Here we summarize PBE calculations in VASP 6.6.1 of the densities for 15 crystals of three elements. The column with the mean atomic mass needs no calculation, since it follows from the formula.

```
crystal,structure,density (g/cm³),mean atomic mass (u)
AlSi2N,P3m1,2.6,24.29
HfTi2B6,Fm-3m,4.2,37.68
TiMoSi6,Fm-3m,4.6,39.04
Mn2B2S,P4/mmm,4.6,32.71
Zn3PbN,Pm-3m,4.8,83.47
Ga2GeSe3,P-4m2,5.0,74.83
Mo2Se2S,P6/mmm,5.1,76.38
Sc2GaN3,P-3m1,5.1,33.61
SiSbTe2,P6/mmm,5.1,101.26
Ge2TeO3,P-4m2,5.5,53.48
Sn2TeSe,R-3m,6.1,111.00
RuMoGe3,cubic perovskite,6.7,82.98
ZrPb2O3,P4/mmm,6.9,92.27
NaTaSe2,P4/mmm,7.6,90.47
InBiO2,R-3m,8.5,88.95
```

Of all the crystals listed, InBiO2 has the highest density (8.5 g/cm³) and AlSi2N the lowest (2.6 g/cm³). There is a tendency for the mean atomic mass and the density to rise together, so a higher mean atomic mass usually comes with a higher density. Compare Zn3PbN and Ge2TeO3. The mean atomic mass is higher for Zn3PbN (83.47 u against 53.48 u), but the density of Zn3PbN is lower (4.8 g/cm³ against 5.5 g/cm³), contrary to the trend. For Zn3PbN the atoms are heavier than for Ge2TeO3, but the volume per atom is larger as well, 28.9 Å³ against 16.3 Å³. This extra room is what makes Zn3PbN the less dense crystal. Comparing SiSbTe2 with RuMoGe3 gives a further exception. The mean atomic mass is higher for SiSbTe2 (101.26 u against 82.98 u), but the density of SiSbTe2 is lower (5.1 g/cm³ against 6.7 g/cm³). Why is SiSbTe2 less dense than RuMoGe3 when its atoms are heavier? They take up more room, 32.7 Å³ per atom against 20.5 Å³, and that explains it. Crystals that contain oxygen, 3 in this table, average 7.0 g/cm³ in density, while the others average 5.1 g/cm³.